## Electron affinity, surface energy relative to the bulk and H2 and band gap for films with (11-20) faces that contain germanium

Set: 8 films with (11-20) faces that contain germanium. Quantities: electron affinity, surface energy relative to the bulk and H2 and band gap. Source: PBEsol calculations in GPAW 26.7.0.

```json
[
  {"crystal": "Ge2Sn(11-20)", "crystal structure": "P-3m1", "film": "6.3 Å, H-capped", "electron affinity (eV)": 3.6, "surface energy against bulk and H2 (J/m²)": 0.37, "band gap (eV)": 1.0},
  {"crystal": "SiGe3(11-20)", "crystal structure": "R3m", "film": "7.9 Å, H-capped", "electron affinity (eV)": 3.4, "surface energy against bulk and H2 (J/m²)": 0.32, "band gap (eV)": 1.1},
  {"crystal": "Si2Ge(11-20)", "crystal structure": "P3m1", "film": "5.8 Å, H-capped", "electron affinity (eV)": 3.3, "surface energy against bulk and H2 (J/m²)": 0.22, "band gap (eV)": 1.4},
  {"crystal": "Ge3Sn(11-20)", "crystal structure": "R3m", "film": "4.2 Å, H-capped", "electron affinity (eV)": 3.3, "surface energy against bulk and H2 (J/m²)": 0.35, "band gap (eV)": 1.6},
  {"crystal": "GeSn(11-20)", "crystal structure": "wurtzite", "film": "6.5 Å, H-capped", "electron affinity (eV)": 3.3, "surface energy against bulk and H2 (J/m²)": 0.42, "band gap (eV)": 1.7},
  {"crystal": "SiGe(11-20)", "crystal structure": "wurtzite", "film": "5.9 Å, H-capped", "electron affinity (eV)": 3.0, "surface energy against bulk and H2 (J/m²)": 0.26, "band gap (eV)": 2.1},
  {"crystal": "Ge(11-20)", "crystal structure": "P6_3/mmc", "film": "4.0 Å, H-capped", "electron affinity (eV)": 2.7, "surface energy against bulk and H2 (J/m²)": 0.35, "band gap (eV)": 2.7},
  {"crystal": "Si3Ge(11-20)", "crystal structure": "P3m1", "film": "3.9 Å, H-capped", "electron affinity (eV)": 2.7, "surface energy against bulk and H2 (J/m²)": 0.22, "band gap (eV)": 2.8}
]
```

A larger electron affinity usually goes with a smaller band gap in this table.